## Maximum atomic spin moment and work function computed for films that contain cobalt

Listed below are maximum atomic spin moment and work function for 10 films that contain cobalt. None of the values is measured, since all come from PW91 calculations in SIESTA. All calculations start from structures that had been relaxed with PBE.

```
crystal         crystal structure    film  max. spin moment of an atom (μB)  work function (eV)
Fe2Co3(001)                I4/mmm  14.2 Å                             2.783               3.742
CoRu(001)                    P2/m   6.4 Å                             1.435               4.782
FeCoNi(11-20)                P3m1   6.3 Å                             3.074               3.986
Co3Ag(100)                 I4/mmm   5.5 Å                             1.910               4.293
CoPd(001)                   Fd-3m   7.5 Å                             2.049               4.573
La2CoRuO6(010)             P2_1/c   8.6 Å                             2.518               4.027
Al4Co(10-11)                 R-3m   7.3 Å                             0.754               4.067
BaCoCuAs2(100)              I-4m2   8.3 Å                             1.263               3.473
HfCo(110)               CsCl type   6.7 Å                             0.006               3.735
Co4Pd(010)                   Immm   7.1 Å                             1.922               4.360
```

The work function and the maximum atomic spin moment do not appear to be related in any clear way in these data. A similar work function does not imply a similar maximum atomic spin moment. Fe2Co3(001) and HfCo(110) have work functions of 3.742 eV and 3.735 eV but maximum atomic spin moments of 2.783 μB and 0.006 μB. Across the table, the maximum atomic spin moment is largest for FeCoNi(11-20) and smallest for HfCo(110). The two values are 3.074 μB and 0.006 μB.